For 6 crystals that contain caesium we computed the band gap and net spin moment per atom at the PW91 level in SIESTA 5.4.2. The results are given in the following table. All calculations start from structures relaxed with PBE.

| crystal | band gap (eV) | net moment per atom (μB) |
|---|---|---|
| Cs4PtRhF12 (P-3m1) | 0.00 | 0.1 |
| Cs4PtIrF12 (P-3m1) | 0.00 | 0.1 |
| Cs4PtRuF12 (P-3m1) | 0.00 | 0.1 |
| CsCrAs2Te7 (C2) | 0.26 | 0.3 |
| CsCrP2Te7 (C2) | 0.29 | 0.3 |
| CsCrAsPTe7 (P1) | 0.27 | 0.3 |

Broadly speaking, the crystals whose net spin moment per atom is larger are also the ones whose band gap is larger. On average, the band gap is 0.27 eV for the 3 crystals that contain tellurium and 0.00 eV for all others.